## Listing of formation energy, effective hole mass and volume per atom for crystals that contain silicon

The table lists formation energy, effective hole mass and volume per atom for 6 crystals that contain silicon, calculated with PBEsol in Quantum ESPRESSO 7.5.

| crystal | formation energy (eV/atom) | hole mass (mₑ) | volume per atom (Å³) |
|---|---|---|---|
| HfTiSiGeO8 (I-4m2) | −2.755 | 2.4 | 10.60 |
| NaLiSi4N6 (Cm) | −1.216 | 2.3 | 10.25 |
| Hf2TiSiO8 (Imm2) | −3.202 | 1.8 | 10.75 |
| HfSiO4 (I4_1md) | −3.044 | 1.7 | 10.18 |
| Si3N4 (P6_3/m) | −1.257 | 1.0 | 10.48 |
| ZrSi3Ge2N8 (R-3m) | −0.752 | 0.5 | 9.75 |

Of all entries, Hf2TiSiO8 has the largest volume per atom, 10.75 Å³, and ZrSi3Ge2N8 the smallest, 9.75 Å³. Crystals with a higher formation energy tend to have a smaller volume per atom. Not every pair follows the rule. The formation energy of Si3N4 is higher than that of HfSiO4, −1.257 eV/atom against −3.044 eV/atom, yet its volume per atom, 10.48 Å³, is larger than that of HfSiO4, 10.18 Å³. Splitting the table gives a mean volume per atom of 10.51 Å³ for the 3 crystals that contain oxygen and 10.16 Å³ for the rest.